Below are the band gaps of 15 crystals that contain oxygen. They were calculated with r2SCAN+rVV10. The program was VASP 6.6.1. Before these calculations, the structures were relaxed with another method. That method was r2SCAN. The mean atomic mass is not a result of the calculations. It follows from the formula of each crystal.

\begin{tabular}{lrrr}
\hline
crystal & structure & mean atomic mass (u) & band gap (eV) \\
\hline
LaYTe2O2 & Aea2 & 85.84 & 0.0 \\
VO2 & rutile & 27.65 & 0.0 \\
Ba2GePbO6 & P4/mmm & 65.05 & 0.0 \\
CrMoO6 & P4/mbm & 30.49 & 0.0 \\
AgPbBO4 & I-4 & 55.70 & 0.0 \\
SrRuO3 & I4/mcm & 47.34 & 0.0 \\
Sc2TiBiO6 & R3 & 44.28 & 0.6 \\
WO3 & P6/mmm & 57.96 & 0.9 \\
ZnO & P6\_3/mmc & 40.69 & 1.4 \\
Sr4P2O & I4/mmm & 61.20 & 1.5 \\
BaSr2Ti3O9 & P4/mmm & 40.01 & 2.2 \\
MgZnO2 & P3m1 & 30.42 & 2.2 \\
Hf3SnPb2O9 & P4/mmm & 80.84 & 2.5 \\
ZrTiPb2O6 & R3m & 64.95 & 3.0 \\
SrZrO3 & I4/mcm & 45.37 & 4.2 \\
\hline
\end{tabular}

Sorting these crystals by band gap gives no clear pattern in the mean atomic mass.